The band gap, ionisation energy and electron affinity of 6 films with (110) faces fill the table below. None of these numbers is measured. VASP 6.6.1 computes them all with r2SCAN. Before these calculations, PBE relaxes the crystal structures.

| crystal | crystal structure | film | band gap (eV) | ionisation energy (eV) | electron affinity (eV) |
|---|---|---|---|---|---|
| KI(110) | CsCl type | 12.3 Å | 3.756 | 5.3 | 1.53 |
| SnC(110) | zinc blende | 9.0 Å, H-capped | 1.953 | 4.7 | 2.73 |
| PbS(110) | rock salt | 8.5 Å | 1.689 | 4.9 | 3.16 |
| ZnS(110) | zinc blende | 7.7 Å | 2.920 | 6.4 | 3.45 |
| Si(110) | diamond | 15.5 Å, H-capped | 1.117 | 4.8 | 3.69 |
| Sn(110) | diamond | 14.1 Å, H-capped | 0.175 | 4.6 | 4.44 |

The table shows an opposing tendency: a larger electron affinity usually goes with a smaller band gap. Compare ZnS(110) with SnC(110). The electron affinity is larger for ZnS(110), 3.45 eV against 2.73 eV, and still the band gap of ZnS(110) is larger: 2.920 eV against 1.953 eV. KI(110) has the largest band gap in the table, 3.756 eV, while Sn(110) has the smallest, 0.175 eV.